Table of volume per atom and Young's modulus for crystals of space group Cm

This page collects the volume per atom and Young's modulus of 18 crystals of space group Cm, as calculated with PET-OMat-S in UPET.

| crystal | volume per atom (Å³) | Young's modulus (GPa) |
|---|---|---|
| Ge7C | 20.50 | 116.61 |
| GeSnAsP | 22.00 | 71.08 |
| CoIr2Ru | 13.51 | 327.45 |
| MnZn2Cd3O6 | 14.89 | 68.62 |
| Al4Ga4AsN7 | 12.39 | 216.78 |
| AlCoNi | 11.59 | 163.54 |
| Ta2WMo2 | 16.74 | 214.71 |
| Ag4TeSe3S2 | 21.31 | 45.74 |
| TaNbAs2 | 17.75 | 228.93 |
| Si2Ge3Sn5 | 29.13 | 75.56 |
| Ti2Pt2SeS7 | 20.00 | 66.81 |
| Al2GaIn2P5 | 22.90 | 101.86 |
| GaMo4Se4S4 | 19.28 | 116.18 |
| TaNb5As3P3 | 16.97 | 246.64 |
| Ti3W3C5 | 11.14 | 356.41 |
| GePb3C2 | 23.32 | 76.33 |
| TaNb3C2N2 | 13.05 | 181.89 |
| Al3Ga3P2N4 | 13.85 | 204.70 |

The volume per atom is largest for Si2Ge3Sn5 and smallest for Ti3W3C5, at 29.13 Å³ and 11.14 Å³ respectively. The volume per atom and the Young's modulus run roughly against each other in this table, in that a larger volume per atom usually comes with a lower Young's modulus.

One exception is Ge7C against MnZn2Cd3O6: Ge7C has the larger volume per atom (20.50 Å³ against 14.89 Å³), yet its Young's modulus is higher, at 116.61 GPa compared with 68.62 GPa. Taking only the 4 crystals that contain germanium, the mean volume per atom is 23.74 Å³. For the others it is 16.10 Å³.